For 13 films that contain aluminium, the density of states near the Fermi level and maximum atomic spin moment were obtained from PBE calculations carried out with Quantum ESPRESSO, and the results are collected in the following table.

<table>
<tr><th>crystal</th><th>crystal structure</th><th>film</th><th>DOS within 0.2 eV of the Fermi level (states/eV per atom)</th><th>max. spin moment of an atom (μB)</th></tr>
<tr><td>AlNi2Ru2(001)</td><td>–</td><td>7 Å, Ni at the surface</td><td>1.55</td><td>0.698</td></tr>
<tr><td>Ti5Al3Co2(110)</td><td>–</td><td>10 Å, Co at the surface</td><td>1.25</td><td>0.638</td></tr>
<tr><td>AlCoNi3Pt(100)</td><td>–</td><td>13 Å, Al at the surface</td><td>1.13</td><td>1.904</td></tr>
<tr><td>AlFe(110)</td><td>CsCl type</td><td>4.1 Å</td><td>0.93</td><td>2.353</td></tr>
<tr><td>Ti4AlGaSi2(010)</td><td>–</td><td>10 Å, Al at the surface</td><td>0.90</td><td>0.612</td></tr>
<tr><td>AlCoCu(11-20)</td><td>P3m1</td><td>4.0 Å</td><td>0.88</td><td>1.650</td></tr>
<tr><td>VAlCoCu(110)</td><td>P4mm</td><td>7.8 Å</td><td>0.82</td><td>0.025</td></tr>
<tr><td>Al2CoAg(110)</td><td>P4/mmm</td><td>6.1 Å</td><td>0.64</td><td>0.625</td></tr>
<tr><td>AlCo(10-11)</td><td>R-3m</td><td>4.7 Å</td><td>0.62</td><td>1.511</td></tr>
<tr><td>Al4Co(10-11)</td><td>R-3m</td><td>7.3 Å</td><td>0.62</td><td>0.834</td></tr>
<tr><td>Al3Ga2Co5(110)</td><td>–</td><td>10 Å, Ga at the surface</td><td>0.60</td><td>0.085</td></tr>
<tr><td>Mn3Al5Fe2Ge5(100)</td><td>–</td><td>10 Å, Fe at the surface</td><td>0.54</td><td>2.328</td></tr>
<tr><td>MnAlAu2(110)</td><td>Heusler</td><td>9.0 Å</td><td>0.46</td><td>4.080</td></tr>
</table>

The density of states near the Fermi level and the maximum atomic spin moment show no evident connection across these crystals. The maximum atomic spin moment is largest for MnAlAu2(110), with 4.080 μB, and smallest for VAlCoCu(110), with 0.025 μB. Averaged over the 8 crystals that contain cobalt, the maximum atomic spin moment is 0.909 μB. For the remaining crystals the average is 2.014 μB.